The minimum direct gaps of crystals of three elements

Here are 9 crystals of three elements with their minimum direct gaps. None of these numbers were measured. They come from PBEsol calculations run in GPAW 26.7.0. These calculations start from structures that were already relaxed with PBE. Unlike the other values, the mean atomic mass is fixed by the formula alone.

| crystal | structure | minimum direct gap (eV) | mean atomic mass (u) |
|---|---|---|---|
| ZrSi3O8 | Fmm2 | 4.930 | 25.3 |
| Li5TaS5 | C2/m | 0.888 | 34.2 |
| TiSn3O8 | Immm | 1.621 | 44.3 |
| Hf2TiO6 | Immm | 1.605 | 55.6 |
| LaTaO4 | P-4m2 | 2.612 | 64.0 |
| Ga3As2P | I-4m2 | 0.574 | 65.0 |
| TiSiSe4 | P2 | 0.496 | 65.3 |
| Al2CdSe4 | spinel | 1.211 | 68.9 |
| Zn3HgTe4 | P3m1 | 0.219 | 113.4 |

There is a clear trend. A higher mean atomic mass tends to come with a smaller minimum direct gap. A few crystals may break it. The tendency does not hold for LaTaO4 and Li5TaS5. With 64.0 u against 34.2 u, LaTaO4 has the higher mean atomic mass, but with 2.612 eV against 0.888 eV, its minimum direct gap is larger. ZrSi3O8 has the largest minimum direct gap in the table, at 4.930 eV. Zn3HgTe4 has the smallest, at 0.219 eV.